The entries in the table are the density, maximum zone-centre phonon frequency without LO shift and minimum optical phonon frequency of 12 crystals of space group I4mm that contain selenium, computed with PET-OMat-S in UPET.

| crystal | density (g/cm³) | max. phonon at Γ, no LO shift (cm⁻¹) | min. optical phonon at Γ (cm⁻¹) |
|---|---|---|---|
| ZnPb2Te2Se | 7.49 | 150 | -94.0 |
| MnGe4Te3Se2 | 5.79 | 180 | -97.1 |
| CdGe4Te3Se2 | 5.84 | 196 | -92.7 |
| Ge4SnTe3Se2 | 5.74 | 199 | -101.2 |
| Mg2SnSe2S | 4.34 | 256 | -84.8 |
| Ca3CrReSe7 | 4.95 | 273 | -86.7 |
| TaVSe5 | 3.91 | 277 | -75.3 |
| TaSbSe5 | 3.52 | 278 | -28.9 |
| Ni6SbSe2 | 8.23 | 284 | 67.7 |
| TiWSe5 | 3.90 | 295 | -66.9 |
| ZrWSe5 | 3.84 | 301 | -50.5 |
| SrCo2SeC | 6.35 | 461 | 116.4 |

The highest minimum optical phonon frequency in the table belongs to SrCo2SeC (116.4 cm⁻¹), the lowest to Ge4SnTe3Se2 (-101.2 cm⁻¹). Crystals with a higher minimum optical phonon frequency tend to have a higher maximum zone-centre phonon frequency without LO shift as well, although the trend is not without exceptions. The trend does not hold for ZnPb2Te2Se and Ge4SnTe3Se2. With -94.0 cm⁻¹, ZnPb2Te2Se has the higher minimum optical phonon frequency (against -101.2 cm⁻¹ for Ge4SnTe3Se2), but its maximum zone-centre phonon frequency without LO shift is lower: 150 cm⁻¹ against 199 cm⁻¹. Averaged over the 4 crystals that contain tellurium, the minimum optical phonon frequency is -96.2 cm⁻¹. For the remaining crystals the mean is -26.1 cm⁻¹. A negative entry in this table should not be read as a frequency below zero. By convention it marks an imaginary frequency, and an imaginary frequency tells us that the structure is not stable in this form.